Using VASP at the LAK level, we calculated the mean nearest-neighbour distance and band gap of 17 crystals of space group R-3m that contain nitrogen. The values are listed below. Bear in mind that these calculations say nothing about whether every crystal here can be synthesised. Some are known only as computed structures.

| crystal | mean nearest-neighbour distance (Å) | band gap (eV) |
|---|---|---|
| Zr2Hf2CN3 | 2.27 | 0.00 |
| Zr4C3N | 2.33 | 0.00 |
| Ta2Nb3N5 | 2.21 | 0.00 |
| Ca2N | 2.44 | 0.00 |
| TiVN2 | 2.10 | 0.00 |
| ZrTi4N5 | 2.16 | 0.00 |
| Sc2Hf2InN5 | 2.28 | 0.49 |
| Y6ScInN8 | 2.42 | 1.01 |
| TaCuN2 | 1.94 | 1.04 |
| Ba2NCl | 2.95 | 1.28 |
| AlIn3N4 | 2.25 | 1.42 |
| YGaN2 | 2.27 | 2.16 |
| Sr2NCl | 2.76 | 2.22 |
| Sc2Ga2InN5 | 2.22 | 2.26 |
| InAlN2 | 2.17 | 2.37 |
| Ca2NCl | 2.58 | 2.85 |
| MgGeN2 | 2.08 | 3.28 |

- Of the crystals in the table, Ba2NCl has the largest mean nearest-neighbour distance (2.95 Å) and TaCuN2 the smallest mean nearest-neighbour distance (1.94 Å).
- Knowing the mean nearest-neighbour distance of a crystal in this table tells us little about its band gap.
- The mean nearest-neighbour distance increases steadily along the series Ca2NCl 2.58 Å, Sr2NCl 2.76 Å, Ba2NCl 2.95 Å, in which a single element is replaced by the next one down its group.
- A similar mean nearest-neighbour distance does not imply a similar band gap. For Ta2Nb3N5 and Sc2Ga2InN5 the mean nearest-neighbour distances are 2.21 Å and 2.22 Å, whereas the band gaps are 0.00 eV and 2.26 eV.